### Calculated maximum shift of a host atom, outward shift of the neighbours and defect formation energy of point defects in crystals that contain mercury

The table lists the maximum shift of a host atom, outward shift of the neighbours and defect formation energy of 11 point defects in crystals that contain mercury. All values come from calculations with SevenNet-0 in SevenNet.

\begin{tabular}{lrrrrr}
\hline
crystal & crystal structure & defect & max. shift of a host atom (Å) & mean outward shift of neighbours (Å) & defect formation energy (eV) \\
\hline
Mg2HgTe2Se & I-4m2 & Mg-on-Hg antisite, +2.4\% biaxial strain in the (001) plane, cell of 30 atoms & 0.056 & -0.06 & -1.52 \\
Cd2HgSeS2 & P3m1 & Cd-on-Hg antisite, cell of 24 atoms & 0.021 & -0.01 & -1.01 \\
YHg & CsCl type & Y vacancy, cell of 31 atoms & 0.051 & -0.02 & 1.38 \\
Hg4Te3Se & R3m & Te vacancy (site 3 of 3), cell of 31 atoms & 0.632 & 0.48 & 0.83 \\
Be2Hg5Te7 & R3m & Te vacancy (site 1 of 7), cell of 41 atoms & 3.564 & 0.00 & 1.09 \\
ScZrHg6 & P-6m2 & Sc-on-Hg antisite (site 1 of 2), cell of 24 atoms & 0.318 & -0.02 & -0.84 \\
Zn3Hg2Se5 & R3m & Zn-on-Hg antisite (site 2 of 2), cell of 30 atoms & 0.210 & -0.17 & -1.09 \\
ZnHg2TeS2 & Imm2 & Hg-on-Te antisite, cell of 30 atoms & 0.204 & 0.13 & 1.11 \\
Hg6Te3Se2S & P3m1 & Se vacancy (site 2 of 2), cell of 35 atoms & 2.467 & -0.19 & 0.89 \\
Hg2TeS & P-4m2 & Hg-on-Te antisite, −0.5\% biaxial strain in the (001) plane, cell of 32 atoms & 0.275 & 0.08 & 0.61 \\
Zn2Hg2SeS3 & P3m1 & Se-on-Hg antisite (next to 3 S and 1 Se), cell of 32 atoms & 0.315 & -0.04 & 1.28 \\
\hline
\end{tabular}

No clear pattern connects the defect formation energies in this table with the outward shifts of the neighbours. The defects are neutral, and their energies refer to atoms exchanged with the pure elements.